**Table of band gaps for crystals that contain oxygen**

For 10 crystals that contain oxygen, the table gives the band gaps as calculated with LDA in PySCF. All structures used here had first been relaxed with r2SCAN. The column of mean atomic mass follows from the chemical formula and was not calculated.

| crystal | structure | band gap (eV) | mean atomic mass (u) |
|---|---|---|---|
| SiO2 | P4_12_12 | 6.14 | 20.03 |
| TiO2 | Fd-3m | 3.21 | 26.62 |
| SnO2 | P6_222 | 1.77 | 50.24 |
| HfSn3O8 | Cmmm | 0.76 | 55.22 |
| ZrSeO | half-Heusler | 0.80 | 62.06 |
| LuTa2InO8 | P2 | 3.65 | 64.97 |
| Hf3WO8 | P-4m2 | 0.00 | 70.61 |
| LaLuO3 | P-6m2 | 1.46 | 72.38 |
| Zr4O | Pm-3m | 0.00 | 76.18 |
| ZrTeO | half-Heusler | 0.45 | 78.27 |

- The mean band gap is 0.42 eV for the 3 crystals that contain zirconium and 2.43 eV for the others.
- As a tendency, the mean atomic mass is lower in those crystals whose band gap is larger.
- Compare LuTa2InO8 and SnO2: the first has the larger band gap, 3.65 eV against 1.77 eV, but its mean atomic mass is higher, 64.97 u against 50.24 u.